# Computed elastic constant C11, elastic constant C13, volume per atom and Poisson's ratio across crystals of space group P3m1 that contain nitrogen

This brief covers 9 crystals of space group P3m1 that contain nitrogen. Their elastic constant C11, elastic constant C13, volume per atom and Poisson's ratio were calculated with PET-OMat-S, run in UPET 0.3.1.

```
crystal    C11 (GPa)  C13 (GPa)  volume per atom (Å³)  Poisson's ratio
Ta2NbCN2       553.4      170.2                11.193            0.245
Ti2Mo2CN3      473.7      176.7                10.050            0.250
ZrHfTi4N6      434.3      175.7                10.409            0.259
ZrHfTaN3       414.8      220.7                11.491            0.311
ZrHfNbN3       401.6      203.1                11.612            0.295
ZrHfVN3        384.4      165.3                10.964            0.262
VW3N4          336.3      235.1                11.641            0.406
ScIn2N3        208.9       87.4                15.554            0.317
CdGeBiN         80.2       29.7                24.273            0.384
```

- Of all the entries, VW3N4 has the highest Poisson's ratio, at 0.406. The lowest Poisson's ratio, 0.245, is found for Ta2NbCN2.
- Where the elastic constant C11 is higher, the Poisson's ratio is mostly lower.
- For ZrHfTaN3 and ZrHfVN3 the order is different: ZrHfTaN3 has the higher elastic constant C11 (414.8 GPa versus 384.4 GPa), while its Poisson's ratio (0.311) is higher than that of ZrHfVN3 (0.262).
- Moving one element down its group gives ZrHfVN3 0.262, ZrHfNbN3 0.295, ZrHfTaN3 0.311, and the Poisson's ratio increases at each step.